Maximum gap near the Fermi level, outward shift of the neighbours, defect formation energy and maximum shift of a host atom computed for carbon vacancies

For this table I ran VASP with PBEsol on 10 carbon vacancies and took their maximum gap near the Fermi level, outward shift of the neighbours, defect formation energy and maximum shift of a host atom from the output.

```
crystal    crystal structure                                               defect  max. gap near the Fermi level (eV)  mean outward shift of neighbours (Å)  defect formation energy (eV)  max. shift of a host atom (Å)
Si5PbC6                   Cm            C vacancy (site 2 of 6), cell of 23 atoms                                 0.8                                 0.374                         1.628                          0.476
C                    diamond                          C vacancy, cell of 31 atoms                                 1.9                                 0.112                         6.613                          0.112
Mg3TeC                 Pm-3m                          C vacancy, cell of 39 atoms                                 0.8                                 0.063                         1.375                          0.063
TiSi3C4                 P3m1            C vacancy (site 3 of 4), cell of 31 atoms                                 0.6                                 0.055                         3.284                          0.084
SiC                     P3m1            C vacancy (site 4 of 5), cell of 39 atoms                                 0.5                                 0.003                         3.314                          0.070
Si4SnC5                  I-4  C vacancy (next to 3 Si and 1 Sn), cell of 29 atoms                                 1.1                                -0.053                         3.235                          0.282
SnC                 wurtzite                          C vacancy, cell of 35 atoms                                 0.4                                -0.076                         2.210                          0.078
CaCO3                   R-3c                          C vacancy, cell of 29 atoms                                 3.0                                -0.468                         6.656                          1.074
CaH2CClO3               C2/m                          C vacancy, cell of 31 atoms                                 2.4                                -0.560                         3.158                          1.242
AlInTeC                  R3m                          C vacancy, cell of 27 atoms                                 0.8                                -0.731                        -0.178                          0.731
```

The spread in maximum gap near the Fermi level is set by the C vacancy in CaCO3, at 3.0 eV, and the C vacancy in SnC, at 0.4 eV. Where the maximum gap near the Fermi level is larger, the maximum shift of a host atom is mostly larger as well. The C vacancy in C and the C vacancy in AlInTeC don't fit the trend. Although the C vacancy in C has the larger maximum gap near the Fermi level (1.9 eV versus 0.8 eV), its maximum shift of a host atom is smaller: 0.112 Å against 0.731 Å. If I take only the 4 crystals that contain silicon, the maximum gap near the Fermi level averages 0.8 eV. The others average 1.6 eV.